Table of band gaps for crystals of four elements

This page collects the band gaps of 15 crystals of four elements, as calculated with HSE03 in VASP. The geometries used here come from an earlier relaxation with r2SCAN. Unlike the other columns, the mean atomic mass comes straight from the formula rather than from the calculations.

```
crystal      structure  mean atomic mass (u)  band gap (eV)
BaCaTi2O6         Amm2                 36.91            3.4
Na3In2CoO6        C2/m                 37.79            3.9
BaSr2Ti3O9      P4/mmm                 40.01            2.9
KScSn2O6          Amm2                 41.75            2.7
Al3GaInP5          R3m                 42.04            1.6
Sr2MgSn2O7     P-42_1m                 45.75            3.7
LaCrTeO6         P-31c                 46.06            3.8
AlAgW2O8          P2/c                 52.54            3.2
AlGaIn2P4          R3m                 56.28            1.5
AlGaSbN           P3m1                 58.12            0.0
AlTlAsP            R3m                 84.31            0.7
NaLiTa2Se6        Cmmm                 86.57            0.0
AlGa2InSb4          Cm                 96.04            0.3
K2CuSbI6         Fm-3m                102.49            0.5
Ge2Sb2Te4Se         Cm                108.68            0.3
```

Taking only the 7 crystals that contain oxygen, the mean band gap is 3.4 eV. For the others it is 0.6 eV. The mean atomic mass and the band gap run roughly against each other in this table, in that a higher mean atomic mass usually comes with a smaller band gap. This does not hold for LaCrTeO6 and BaSr2Ti3O9. The mean atomic mass of LaCrTeO6 is higher (46.06 u against 40.01 u), but its band gap of 3.8 eV is larger than the 2.9 eV of BaSr2Ti3O9. Another counter-example: although K2CuSbI6 has a higher mean atomic mass than AlGaSbN (102.49 u and 58.12 u respectively), its band gap is larger, at 0.5 eV compared with 0.0 eV. Whether all of these crystals can be made is not something these calculations show. Some of them have only ever been modelled.